Density of states near the Fermi level, change in volume per atom and distance to the site's neighbours for a set of point defects in crystals that contain sulfur

Listed below are the density of states near the Fermi level, change in volume per atom and distance to the site's neighbours of 10 point defects in crystals that contain sulfur, as calculated with PBEsol in VASP.

| crystal | crystal structure | defect | DOS within 0.4 eV of the Fermi level (states/eV per atom) | change in volume (%) | mean distance to neighbours (Å) |
|---|---|---|---|---|---|
| CuS | P6_3/mmc | 5.56% N | 0.33 | -2.846 | 1.896 |
| Rh3Bi2S2 | C2/m | 25% Sn | 0.51 | -1.314 | 2.812 |
| Zr2CS | P6_3/mmc | 25% Hf | 0.22 | -1.008 | 2.271 |
| Cr4FeCuS8 | F-43m | 12.5% P | 0.54 | -0.441 | 2.292 |
| Al2CS | R3m | 25% P | 0.20 | 0.279 | 1.776 |
| Co3S4 | Fd-3m | 8.33% Ni | 0.57 | 0.347 | 2.133 |
| NiS | NiAs type | 8.33% Au | 0.70 | 3.722 | 2.552 |
| Pd4Se3S5 | R3 | 20% I | 0.60 | 6.175 | 2.628 |
| IrS2 | Pa-3 | 25% Sb | 0.52 | 11.396 | 2.690 |
| NiS2 | Pa-3 | 25% Sn | 0.68 | 12.720 | 2.690 |

Sorting by change in volume per atom brings out a trend: the density of states near the Fermi level is mostly higher where the change in volume per atom is larger, even if not in every case. One exception is Al2CS with 25% P: its change in volume per atom is larger than that of Rh3Bi2S2 with 25% Sn (0.279 % against -1.314 %), yet its density of states near the Fermi level is lower, at 0.20 states/eV per atom against 0.51 states/eV per atom. Of all entries, NiS with 8.33% Au has the highest density of states near the Fermi level (0.70 states/eV per atom) and Al2CS with 25% P the lowest (0.20 states/eV per atom).